## Lattice parameter a and density computed for a set of crystals with the bcc structure

We calculated lattice parameter a and density for 15 crystals with the bcc structure. All values come from PBE+D4 calculations carried out in VASP.

```
crystal  a (Å)  density (g/cm³)
Bi       3.922             11.5
Sn       3.744              7.5
Tm       4.063              8.4
Nb       3.294              8.6
Mg       3.544              1.8
Ni       2.654             10.4
Mo       3.139             10.3
Ti       3.233              4.7
Zr       3.550              6.8
Na       4.182              1.0
S        3.111              3.5
Cd       3.530              8.5
Zn       3.085              7.4
Li       3.417              0.6
Ba       4.958              3.7
```

Among these crystals, Ba has the largest lattice parameter a, 4.958 Å, and Ni has the smallest, 2.654 Å. The density and the lattice parameter a vary largely independently of one another across the table.